### Band gap, ionisation energy and electron affinity of selected films that contain nitrogen

The table lists the band gap, ionisation energy and electron affinity of 10 films that contain nitrogen, calculated with LDA in GPAW 26.7.0. Before these calculations, the structures were relaxed with PBE.

<table>
<tr><th>crystal</th><th>crystal structure</th><th>film</th><th>band gap (eV)</th><th>ionisation energy (eV)</th><th>electron affinity (eV)</th></tr>
<tr><td>BN(10-10)</td><td>wurtzite</td><td>6.6 Å</td><td>4.33</td><td>6.0</td><td>1.71</td></tr>
<tr><td>GaN(10-10)</td><td>wurtzite</td><td>5.6 Å</td><td>1.83</td><td>6.1</td><td>4.23</td></tr>
<tr><td>Ga3As2N(100)</td><td>Imm2</td><td>5.7 Å</td><td>0.66</td><td>5.3</td><td>4.64</td></tr>
<tr><td>TiHgN2(11-20)</td><td>P3m1</td><td>6.9 Å</td><td>1.44</td><td>4.9</td><td>3.47</td></tr>
<tr><td>AlGaPN(11-20)</td><td>P3m1</td><td>7.1 Å</td><td>0.96</td><td>5.6</td><td>4.63</td></tr>
<tr><td>Al5P4N(100)</td><td>Imm2</td><td>7.5 Å</td><td>1.42</td><td>5.8</td><td>4.40</td></tr>
<tr><td>Al2PN(11-20)</td><td>R3m</td><td>5.2 Å</td><td>0.74</td><td>5.3</td><td>4.58</td></tr>
<tr><td>Ga2PN(11-20)</td><td>P3m1</td><td>5.3 Å</td><td>0.88</td><td>5.6</td><td>4.74</td></tr>
<tr><td>AlN(110)</td><td>zinc blende</td><td>9.3 Å</td><td>2.59</td><td>6.0</td><td>3.37</td></tr>
<tr><td>Si3N4(0001)</td><td>P6_3/m</td><td>7.3 Å</td><td>1.85</td><td>6.0</td><td>4.19</td></tr>
</table>

Crystals with a larger band gap mostly have a smaller electron affinity. The tendency does not hold for GaN(10-10) and TiHgN2(11-20). Although GaN(10-10) has the larger band gap of the two (1.83 eV, 1.44 eV), its electron affinity of 4.23 eV is larger than the 3.47 eV of TiHgN2(11-20). Of all the entries, Ga2PN(11-20) has the largest electron affinity, at 4.74 eV. The smallest is that of BN(10-10), at 1.71 eV.